The mean nearest-neighbour distance and surface energy of 9 films with (010) faces have been calculated with PET-OMAD-S, using UPET 0.3.1. The results are collected in the following table.

```
crystal          crystal structure    film  mean nearest-neighbour distance (Å)  surface energy (J/m²)
Ta2O5(010)                    Cmmm  13.0 Å                                1.929                  0.762
Ga3InAs2P2(010)                 Cm   8.0 Å                                2.385                  0.694
AlIn3As2P2(010)                 Cm   6.2 Å                                2.476                  0.683
Nb2Se3(010)                 P2_1/m   3.4 Å                                2.496                  0.819
ZrTiSi4(010)                  Amm2   5.4 Å                                2.497                  2.074
PdPtTe4(010)                P2_1/c   9.9 Å                                2.685                  0.338
TaW2Mo(010)                   Cmm2   6.8 Å                                2.701                  3.186
NaLaZn2Ag2(010)                 Cm   9.3 Å                                2.752                  0.812
InCd3(010)                    Immm   5.5 Å                                2.937                  0.375
```

The lowest surface energy was calculated for PdPtTe4(010) and the highest for TaW2Mo(010), with values of 0.338 J/m² and 3.186 J/m² respectively. The values show no evident connection between the mean nearest-neighbour distance and the surface energy. For Nb2Se3(010) and ZrTiSi4(010), the mean nearest-neighbour distances of 2.496 Å and 2.497 Å are close, whereas the surface energies, 0.819 J/m² and 2.074 J/m², are not.